### Computed minimum direct gaps for crystals of space group P3m1

We calculated the minimum direct gaps of 8 crystals of space group P3m1 with r2SCAN+rVV10 as implemented in VASP 6.6.1, and the table that follows reports the values obtained. The structures used here were not relaxed in the present calculations but had previously been relaxed with rev-vdW-DF2. The mean atomic mass listed for each crystal follows from its formula alone and does not come from the calculations.

```
crystal	mean atomic mass (u)	minimum direct gap (eV)
TiSn3Se5S3	74.6	0.608
Al2GaBN4	23.8	1.738
WMoTe2SeS	107.7	0.804
Zn2GeTe3	97.7	1.298
ZrSn3Se5S3	78.2	1.224
Hf2PtSe4S2	103.6	1.284
Ti2Sn3Se5S5	67.1	0.203
HfSn3Se5S3	85.5	1.269
```

Comparing the minimum direct gap with the mean atomic mass, we find no consistent pattern in these data. The minimum direct gap increases steadily along TiSn3Se5S3 0.608 eV, ZrSn3Se5S3 1.224 eV, HfSn3Se5S3 1.269 eV, a series in which one element descends through its group while the rest of the formula is kept.